GPAW calculations with PBEsol gave the defect formation energy and density of states near the Fermi level of the 11 point defects in crystals that contain niobium in the table.

```
crystal,crystal structure,defect,defect formation energy (eV),DOS within 0.4 eV of the Fermi level (states/eV per atom)
TiNbCo4,F-43m,"Nb vacancy, cell of 23 atoms",2.7,1.435
TaNbMo2,I4/mmm,"Nb vacancy, −3% biaxial strain in the (001) plane, cell of 31 atoms",4.2,0.730
Nb2AlCu,Pmmm,"H interstitial, cell of 33 atoms",-0.5,0.595
TaNbW5Mo,R3m,"W vacancy (next to 1 Mo, 1 Nb, 3 Ta and 9 W), cell of 31 atoms",3.7,0.555
Nb3Ga2,P4/mbm,"Nb vacancy (4-fold site), cell of 29 atoms",3.0,0.523
NbZn3,Cu3Au type,"Nb vacancy, cell of 31 atoms",1.6,0.412
Nb2Mo2Si5Ge3,Amm2,"Si vacancy (next to 1 Ge, 3 Mo, 2 Nb and 4 Si), cell of 35 atoms",3.4,0.412
Ti2TaNbSi8,Cm,"Si vacancy (site 2 of 6), cell of 23 atoms",0.0,0.305
Ta2NbWC4,P3m1,"W vacancy, cell of 31 atoms",4.0,0.268
TaNbC2,P-3m1,"N interstitial, cell of 33 atoms",2.4,0.262
NbWMoSi6,Fmm2,"O interstitial, cell of 28 atoms",0.3,0.242
```

Of all entries, the Nb vacancy in TaNbMo2 reaches the highest defect formation energy, 4.2 eV, while the H interstitial in Nb2AlCu has the lowest defect formation energy, -0.5 eV. Here the defect formation energy gives no clear indication of the density of states near the Fermi level.